I calculated the outward shift of the neighbours and gap between filled and empty levels for 8 point defects in crystals that contain selenium with PBEsol, using the unnamed plane-wave code, and put the results in the table below.

<table>
<tr><th>crystal</th><th>crystal structure</th><th>defect</th><th>mean outward shift of neighbours (Å)</th><th>gap between filled and empty levels (eV)</th></tr>
<tr><td>Mg2SeS</td><td>P-4m2</td><td>Se vacancy, cell of 31 atoms</td><td>-0.29</td><td>1.9</td></tr>
<tr><td>MgCdSeS</td><td>Pmm2</td><td>Cd vacancy, cell of 31 atoms</td><td>-0.38</td><td>1.3</td></tr>
<tr><td>Zn2Cd2SeS3</td><td>P3m1</td><td>S vacancy (next to 4 Cd), cell of 31 atoms</td><td>-0.38</td><td>1.2</td></tr>
<tr><td>Zn3Hg2Se5</td><td>Imm2</td><td>Hg-on-Se antisite (site 2 of 3), cell of 30 atoms</td><td>0.04</td><td>0.4</td></tr>
<tr><td>Cd5TeSe2S2</td><td>I-4m2</td><td>Cd vacancy (next to 4 S), cell of 29 atoms</td><td>-0.03</td><td>0.0</td></tr>
<tr><td>Sc2MnSe4</td><td>spinel</td><td>Sc vacancy, cell of 27 atoms</td><td>0.04</td><td>0.0</td></tr>
<tr><td>Sb4Te3Se3</td><td>C2/m</td><td>Sb vacancy (site 2 of 2), cell of 29 atoms</td><td>0.07</td><td>0.0</td></tr>
<tr><td>Pb5Te4Se</td><td>I4/mmm</td><td>Pb-on-Te antisite (site 2 of 2), cell of 30 atoms</td><td>-0.01</td><td>0.0</td></tr>
</table>

As a rule, a larger gap between filled and empty levels goes along with a smaller outward shift of the neighbours in this table, though it doesn't hold for every pair. A case that breaks the pattern is the Hg-on-Se antisite in Zn3Hg2Se5. Its gap between filled and empty levels is larger than that of the Cd vacancy in Cd5TeSe2S2 (0.4 eV vs. 0.0 eV), and still its outward shift of the neighbours is larger, 0.04 Å against -0.03 Å for the Cd vacancy in Cd5TeSe2S2. Taking the 4 crystals that contain sulfur as one group, their mean outward shift of the neighbours is -0.27 Å, while the other crystals average 0.04 Å.